## Band gaps of crystals that contain sodium

Below are band gaps of 12 crystals that contain sodium. None of the values is measured. They were computed in Quantum ESPRESSO with r2SCAN. Before these calculations, each structure was relaxed with PBEsol. Mean atomic mass comes from the chemical formula, not from the calculations.

<table>
<tr><th>crystal</th><th>structure</th><th>mean atomic mass (u)</th><th>band gap (eV)</th></tr>
<tr><td>NaAgCl2</td><td>P4/mmm</td><td>50.44</td><td>1.9</td></tr>
<tr><td>Na2Pt</td><td>P6_3/mmc</td><td>80.35</td><td>0.2</td></tr>
<tr><td>Na3LiS4</td><td>P-6m2</td><td>25.52</td><td>1.5</td></tr>
<tr><td>Na2LiF3</td><td>Immm</td><td>18.32</td><td>7.7</td></tr>
<tr><td>NaLi2F3</td><td>Immm</td><td>15.64</td><td>8.6</td></tr>
<tr><td>NaAgO4</td><td>P2/m</td><td>32.48</td><td>0.0</td></tr>
<tr><td>NaCu3S2</td><td>C2/m</td><td>46.29</td><td>0.6</td></tr>
<tr><td>NaMgF3</td><td>cubic perovskite</td><td>20.86</td><td>7.1</td></tr>
<tr><td>NaZnP</td><td>P4/nmm</td><td>39.78</td><td>1.3</td></tr>
<tr><td>BaNaHfNbO6</td><td>F-43m</td><td>52.77</td><td>2.9</td></tr>
<tr><td>Na4Cr2NiPdF14</td><td>C2/m</td><td>28.50</td><td>1.9</td></tr>
<tr><td>NaLiNb2O6</td><td>R3</td><td>31.17</td><td>3.6</td></tr>
</table>

Sorting by band gap roughly reverses the order by mean atomic mass. The crystals with a larger band gap mostly show a lower mean atomic mass. BaNaHfNbO6 goes against this trend. Its band gap is larger than that of NaAgO4, 2.9 eV against 0.0 eV. Yet its mean atomic mass is higher, 52.77 u against 32.48 u. Mean band gap: 6.3 eV for the 4 crystals that contain fluorine, 1.5 eV for all others.